This table brings together the elastic constant C13 and bulk modulus of 10 crystals that contain magnesium. The numbers come from calculations with PET-OMat-S in UPET.

| crystal | C13 (GPa) | bulk modulus (GPa) |
|---|---|---|
| MgZn3Cd2O6 (P3m1) | 82.84 | 108.48 |
| MgCdWGeO6 (R3) | 69.96 | 103.20 |
| MgAl4 (R-3m) | 49.51 | 64.40 |
| MgAgSb (P4/nmm) | 44.36 | 56.95 |
| MgPb2Se2S (P-3m1) | 40.39 | 51.39 |
| MgHgSe2 (P3m1) | 28.87 | 43.34 |
| Mg8Te2Se3S3 (P3m1) | 29.72 | 43.33 |
| MgCu2SnTe4 (I-4) | 35.00 | 41.88 |
| Mg6CdTe4Se3 (R3m) | 25.18 | 37.57 |
| MgCd4Te5 (I-4m2) | 29.23 | 34.40 |

The elastic constant C13 and the bulk modulus follow each other fairly well. A higher elastic constant C13 usually means a higher bulk modulus. An exception to this trend shows up with MgCu2SnTe4 and MgHgSe2. Although MgCu2SnTe4 has the higher elastic constant C13 of the two (35.00 GPa against 28.87 GPa), its bulk modulus is lower, at 41.88 GPa against 43.34 GPa.

Among these crystals, MgZn3Cd2O6 has the highest bulk modulus, at 108.48 GPa, while MgCd4Te5 has the lowest bulk modulus, at 34.40 GPa. The 4 crystals that contain tellurium have a mean bulk modulus of 39.30 GPa, compared with 71.29 GPa for the rest.